Crystals that contain antimony and their band gap and effective electron mass

For 15 crystals that contain antimony, we calculated the band gap and effective electron mass with PBE as implemented in VASP 6.6.1.

```
crystal                band gap (eV)  electron mass (mₑ)
Pb4BiSb3O14 (R-3m)               1.3               1.483
TaSi2SbO8 (I-4m2)                1.0               1.098
TaNbSbAsO10 (Amm2)               2.4               1.065
Cs2BiSbO4 (C2)                   2.3               0.915
GaSbSe3 (Cc)                     1.1               0.580
LaSc2SbO6 (R32)                  1.2               0.503
TaSbO5 (C2/m)                    1.7               0.427
PbSbPO6 (P312)                   2.4               0.389
Li3Sb (Fm-3m)                    0.7               0.363
Al6Ga2SbP7 (Cm)                  0.6               0.257
Cs2AgSbI6 (Fm-3m)                0.4               0.194
Li2SbH2Cl (Pm)                   0.4               0.088
Al4GaSb2As3 (R3m)                0.3               0.069
Al5InSb5As (Cm)                  0.5               0.064
AlGaSbAs (I2_12_12_1)            0.5               0.042
```

In most cases, the crystals with the larger band gap also have the larger effective electron mass. The tendency does not hold for PbSbPO6 and TaSi2SbO8. Although PbSbPO6 has a larger band gap, 2.4 eV compared with 1.0 eV, its effective electron mass of 0.389 mₑ is smaller than the 1.098 mₑ of TaSi2SbO8. Across the table, the effective electron mass spans from 0.042 mₑ for AlGaSbAs up to 1.483 mₑ for Pb4BiSb3O14. The mean effective electron mass is 0.840 mₑ among the 7 crystals that contain oxygen and 0.207 mₑ among the others.

Band gaps calculated with PBE are usually smaller than measured ones.